### Table of work function and density of states near the Fermi level for films that contain molybdenum

Listed below are 8 films that contain molybdenum with their work function and density of states near the Fermi level, as obtained from AM05 calculations in SIESTA 5.4.2. The calculations used structures previously relaxed with PBE.

| crystal | crystal structure | film | work function (eV) | DOS within 0.2 eV of the Fermi level (states/eV per atom) |
|---|---|---|---|---|
| WMoSi4(010) | Cmmm | 3.9 Å | 4.39 | 1.11 |
| CoNiCuMo(100) | I-4m2 | 5.4 Å | 4.26 | 1.35 |
| TiTa2W2Mo(010) | – | 14 Å, Ti at the surface | 4.23 | 1.11 |
| NbMo(010) | Cmmm | 6.9 Å | 4.19 | 1.13 |
| MoN(11-20) | P6_3/mmc | 7.2 Å | 3.93 | 0.60 |
| WMo(001) | P2_1/m | 5.2 Å | 3.70 | 1.06 |
| NbMoN2(11-20) | P-6m2 | 5.9 Å | 3.70 | 0.50 |
| TaMo2(110) | Fmmm | 5.3 Å | 3.55 | 1.10 |

Of all entries, CoNiCuMo(100) has the highest density of states near the Fermi level, 1.35 states/eV per atom, and NbMoN2(11-20) the lowest density of states near the Fermi level, 0.50 states/eV per atom. A larger work function mostly goes with a higher density of states near the Fermi level in this set. The tendency does not hold in every case. Compare MoN(11-20) and TaMo2(110): the former has the larger work function (3.93 eV against 3.55 eV), but its density of states near the Fermi level is lower (0.60 states/eV per atom against 1.10 states/eV per atom).